### The bulk modulus, mean nearest-neighbour distance, shear modulus and Poisson's ratio of crystals of three elements

Below are the bulk modulus, mean nearest-neighbour distance, shear modulus and Poisson's ratio of 8 crystals of three elements. All values come from calculations with CHGNet 0.3.0 in the chgnet package.

\begin{tabular}{lrrrrr}
\hline
crystal & structure & bulk modulus (GPa) & mean nearest-neighbour distance (Å) & shear modulus (GPa) & Poisson's ratio \\
\hline
Ta3VO10 & P1 & 90.7 & 1.8673 & 42.3 & 0.298 \\
VCoO4 & Cmmm & 63.0 & 1.8872 & 31.4 & 0.286 \\
TaSbO5 & I4mm & 115.4 & 1.9173 & 45.9 & 0.325 \\
HfSnO4 & Cmmm & 171.9 & 2.0910 & 70.4 & 0.320 \\
Mg3NiO4 & Pm-3m & 136.4 & 2.1194 & 69.2 & 0.283 \\
Hf2CN & P4/mmm & 287.0 & 2.2882 & 75.6 & 0.379 \\
ScNiBi & half-Heusler & 90.1 & 2.7131 & 13.4 & 0.429 \\
Pb4TeSe3 & Pm-3m & 37.9 & 3.1503 & 3.3 & 0.458 \\
\hline
\end{tabular}

Of the crystals in the table, Pb4TeSe3 has the largest mean nearest-neighbour distance (3.1503 Å) and Ta3VO10 has the smallest mean nearest-neighbour distance (1.8673 Å). On the whole, the Poisson's ratio and the mean nearest-neighbour distance rise together: where the Poisson's ratio is higher, the mean nearest-neighbour distance is mostly larger too. Compare Ta3VO10 with Mg3NiO4: the Poisson's ratio is higher for Ta3VO10 (0.298) than for Mg3NiO4 (0.283), while the mean nearest-neighbour distance of Ta3VO10 (1.8673 Å) is smaller than that of Mg3NiO4 (2.1194 Å). This is an exception to the tendency.